**Computed electron affinity, ionisation energy and band gap for films with (001) faces that contain oxygen**

The following table holds electron affinity, ionisation energy and band gap of 8 films with (001) faces that contain oxygen, as computed with r2SCAN in the unnamed plane-wave code. The structures come from an earlier relaxation with PBE, a different method from the one used here.

```
crystal,crystal structure,film,electron affinity (eV),ionisation energy (eV),band gap (eV)
YTaO4(001),P2_1,10.8 Å,0.720,3.7,2.949
Mg2ZnO3(001),Immm,13.6 Å,2.586,4.6,1.978
VO2(001),rutile,4.3 Å,5.103,5.3,0.242
SrMgO2(001),Pnma,5.7 Å,2.025,5.4,3.408
MgGeO3(001),C2/m,17.2 Å,4.631,6.6,1.958
GaInO3(001),C2/m,17.9 Å,5.833,6.7,0.911
HfO2(001),P2_1/c,7.9 Å,2.731,7.5,4.750
ZnSnO3(001),C2/m,7.6 Å,5.912,8.0,2.117
```

The electron affinity and the ionisation energy tend to rise together here: a larger electron affinity usually comes with a higher ionisation energy. VO2(001) and HfO2(001) do not fit the tendency. With the larger electron affinity (5.103 eV against 2.731 eV), VO2(001) still has the lower ionisation energy (5.3 eV against 7.5 eV). The electron affinity spans from 0.720 eV for YTaO4(001) to 5.912 eV for ZnSnO3(001).